We calculated the lattice parameter b, volume per atom and formation energy of 8 crystals of space group Pmmm that contain silver with PBEsol, using GPAW 26.7.0. The table collects the results.

```
crystal       b (Å)  volume per atom (Å³)  formation energy (eV/atom)
Al4CoNi2Ag    5.860                  12.7                       -0.46
Li2Al3Ag3     4.405                  15.5                       -0.19
Zn4Ag2AuPt    5.838                  14.9                       -0.22
InCuAgIr      3.908                  15.4                        0.04
InCuAgPt      3.933                  15.7                       -0.18
NaSc2AgTeSe3  5.598                  21.9                       -1.07
InNiCuAg      3.984                  14.5                       -0.01
NbCoCuAg      4.003                  13.9                        0.21
```

Crystals with a larger lattice parameter b mostly have a lower formation energy. NbCoCuAg and InCuAgPt go against this. NbCoCuAg has the larger lattice parameter b, 4.003 Å to 3.933 Å, while its formation energy of 0.21 eV/atom is higher than the -0.18 eV/atom of InCuAgPt. The lattice parameter b ranges from 3.908 Å for InCuAgIr up to 5.860 Å for Al4CoNi2Ag.